Computed defect formation energy, outward shift of the neighbours and maximum shift of a host atom of point defects in crystals that contain selenium

All values in the table come from PET-MAD-S 1.6+D3(BJ) calculations in UPET, and they cover the defect formation energy, outward shift of the neighbours and maximum shift of a host atom of 11 point defects in crystals that contain selenium.

| crystal | crystal structure | defect | defect formation energy (eV) | mean outward shift of neighbours (Å) | max. shift of a host atom (Å) |
|---|---|---|---|---|---|
| SnSe2 | CdI2 type | Sn vacancy, cell of 26 atoms | 1.967 | -0.070 | 0.8 |
| Mo3Se2S4 | – | S-on-Se antisite, sheet, cell of 36 atoms | -0.442 | -0.009 | 0.1 |
| InSe | R3m | Se vacancy (site 2 of 2), cell of 27 atoms | 1.380 | -0.372 | 0.4 |
| Ga4Se3S | P3m1 | Se-on-S antisite, cell of 32 atoms | 0.239 | 0.036 | 0.0 |
| TiSn2Se6 | P-3m1 | Ti vacancy, cell of 35 atoms | 5.755 | -0.046 | 0.6 |
| SnSeS | P3m1 | Se vacancy (site 1 of 4), cell of 35 atoms | 1.569 | 0.072 | 0.6 |
| HfSeS | P3m1 | Hf vacancy (site 5 of 5), cell of 44 atoms | 7.697 | -0.211 | 0.9 |
| Na3SbSe4 | I-43m | Sb-on-Na antisite, cell of 32 atoms | 3.039 | 0.110 | 0.7 |
| GaInTeSe | P3m1 | Se-on-Te antisite (next to 3 Ga), cell of 32 atoms | -0.398 | -0.062 | 0.1 |
| Ga5In3Te3Se5 | P3m1 | Se vacancy (site 1 of 5), cell of 47 atoms | 3.595 | -0.101 | 0.8 |
| InSb3Se6 | R3m | Se vacancy (site 5 of 6), cell of 29 atoms | 1.824 | -0.188 | 0.3 |

Broadly speaking, a crystal with a higher defect formation energy also has a larger maximum shift of a host atom, but the pattern is not strict. Against this, the Ti vacancy in TiSn2Se6 has a higher defect formation energy than the Sn vacancy in SnSe2 (5.755 eV against 1.967 eV), while its maximum shift of a host atom is smaller: 0.6 Å against 0.8 Å. These are neutral defects. The energies assume the atoms are exchanged with the pure elements.